The table lists 12 crystals of four elements together with their band gaps, calculated with HSE06+D3(BJ)-ATM in the unnamed plane-wave code. The structures used here are those obtained earlier by relaxation with PBEsol. Unlike the other columns, the mean atomic mass is obtained from the formula and not from calculation.

| crystal | mean atomic mass (u) | band gap (eV) |
|---|---|---|
| GaInBiAs (R3m) | 117.11 | 0.000 |
| Ba2TaBiO6 (R-3) | 76.06 | 3.582 |
| Ba2TaBiO6 (C2/m) | 76.06 | 3.479 |
| CsRbBi2F8 (P2/m) | 65.69 | 6.090 |
| Ba3In2O5F2 (I4/mmm) | 63.30 | 3.318 |
| RbKBi2F8 (P2/m) | 57.88 | 6.133 |
| Zn3CdS2O2 (Amm2) | 50.58 | 2.248 |
| TiNb2WO8 (Cm) | 45.46 | 0.000 |
| ScGa2InO6 (P1) | 39.52 | 3.921 |
| YSc4InN6 (Pm) | 38.97 | 1.560 |
| ScAlGa2O6 (P1) | 30.74 | 4.894 |
| TiSiN2O (Cc) | 23.99 | 3.809 |

Of the crystals listed, 3 contain fluorine. Their mean band gap is 5.180 eV, while that of the others is 2.610 eV. The band gap gives no reliable indication of the mean atomic mass in this set.